The values in this table are band gaps for 10 crystals of space group I4/mmm that contain oxygen, calculated in Quantum ESPRESSO at the PBE+D3(BJ) level. The mean atomic mass column comes from the chemical formula alone, not from the calculations.

```
crystal        band gap (eV)  mean atomic mass (u)
Bi2SeO2                 0.50                 105.8
Zn3Pb2P2O2              0.00                  78.3
Sr2CuI2O2               0.00                  74.9
Sr2CdCu2Bi2O8           0.00                  64.0
Sr2CaCu2Bi2O8           0.00                  59.2
Ga2Cd3Cl2O5             0.00                  52.3
Sr3Ga2Cl2O5             1.79                  46.1
Li4I2O                  4.26                  42.5
Ca3Ga2Cl2O5             2.62                  34.2
Mg3Ga2Cl2O5             1.73                  30.3
```

- In Mg3Ga2Cl2O5 1.73 eV, Ca3Ga2Cl2O5 2.62 eV, Sr3Ga2Cl2O5 1.79 eV, where only one element moves down its group, the band gap goes up at some steps and down at others.
- On the whole, the band gap goes down as the mean atomic mass goes up: where the mean atomic mass is higher, the band gap is usually smaller.
- An example that does not fit is Bi2SeO2 against Sr2CdCu2Bi2O8: 105.8 u against 64.0 u in mean atomic mass, but 0.50 eV against 0.00 eV in band gap, so the band gap of Bi2SeO2 is larger.
- Averaged over the 3 entries that contain copper, the band gap is 0.00 eV, compared with 1.56 eV for the remaining ones.

It is worth remembering that a calculation of this type cannot say whether a crystal can be made. Some of the ones listed here exist only on paper.